### Table of maximum zone-centre phonon frequency without LO shift, bulk modulus, Young's modulus and minimum optical phonon frequency for crystals of space group Pm that contain germanium

The table lists the maximum zone-centre phonon frequency without LO shift, bulk modulus, Young's modulus and minimum optical phonon frequency of 17 crystals of space group Pm that contain germanium, all calculated with MACE-MPA-0 in MACE.

| crystal | max. phonon at Γ, no LO shift (cm⁻¹) | bulk modulus (GPa) | Young's modulus (GPa) | min. optical phonon at Γ (cm⁻¹) |
|---|---|---|---|---|
| HfSi2GeO8 | 871.4 | 239 | 365.0 | 131.13 |
| Hf2SiGeO8 | 815.1 | 210 | 280.8 | 91.94 |
| V4Ni4Si3Ge | 369.1 | 178 | 205.8 | 110.73 |
| NiPt7Si5Ge3 | 362.1 | 170 | 158.0 | 31.41 |
| Ni3IrSi3Ge | 390.0 | 162 | 190.6 | 101.24 |
| CoPt3Ge4 | 247.8 | 150 | 143.8 | 53.82 |
| Co2NiIrGe4 | 255.3 | 144 | 164.8 | 89.07 |
| Pd2Pt2SiGe3 | 325.5 | 137 | 123.6 | 53.13 |
| Pd4SiGe3 | 290.1 | 116 | 116.4 | 81.28 |
| CoNi2AgGe4 | 256.0 | 105 | 105.0 | 77.45 |
| Ti3PdSi2Ge2 | 282.2 | 104 | 91.6 | 69.57 |
| HfCoSiGe | 418.2 | 102 | 119.8 | 69.12 |
| Hf3Ge3N8 | 745.6 | 87 | 100.0 | 59.21 |
| Si5Ge5Sn2 | 378.9 | 72 | 87.8 | 60.63 |
| Si5Ge5Pb2 | 368.8 | 62 | 69.1 | 42.65 |
| GeSn6C | 463.3 | 40 | 36.7 | 33.40 |
| SiGe5Sb8 | 294.2 | 20 | 23.5 | 29.44 |

- Crystals with a higher bulk modulus mostly have a higher Young's modulus as well.
- CoNi2AgGe4 and HfCoSiGe go against the tendency. With 105 GPa against 102 GPa, the bulk modulus of CoNi2AgGe4 is higher, while its Young's modulus, 105.0 GPa, is lower than that of HfCoSiGe, 119.8 GPa.
- HfSi2GeO8 has the highest Young's modulus in the table, 365.0 GPa, and SiGe5Sb8 has the lowest, at 23.5 GPa.